## The effective hole mass, effective electron mass and mean nearest-neighbour distance of crystals of four elements, calculated

Calculated values of effective hole mass, effective electron mass and mean nearest-neighbour distance follow for 7 crystals of four elements. Method: PBE. Program: Quantum ESPRESSO.

```
crystal     structure  hole mass (mₑ)  electron mass (mₑ)  mean nearest-neighbour distance (Å)
Li2TaCo3O8       R-3m             2.7               1.245                                 1.93
CaLi2Si2O6        R-3             3.8               0.516                                 1.72
Na2LaYO4         C2/m             1.5               0.449                                 2.37
Y2Sc3InN6          Cm             0.4               0.263                                 2.30
YScGaN3          I4mm             0.4               0.172                                 2.15
SiGePb2C4        P3m1             0.2               0.069                                 2.03
ZnCd3Te3Se        R3m             0.1               0.050                                 2.67
```

Broadly, as the effective hole mass rises here, the mean nearest-neighbour distance falls. Na2LaYO4 and SiGePb2C4 are an exception. The effective hole mass of Na2LaYO4, 1.5 mₑ, exceeds that of SiGePb2C4, 0.2 mₑ, yet the mean nearest-neighbour distance of Na2LaYO4 is larger: 2.37 Å against 2.03 Å. At the top of the range in mean nearest-neighbour distance stands ZnCd3Te3Se, with 2.67 Å. At the bottom stands CaLi2Si2O6, with 1.72 Å.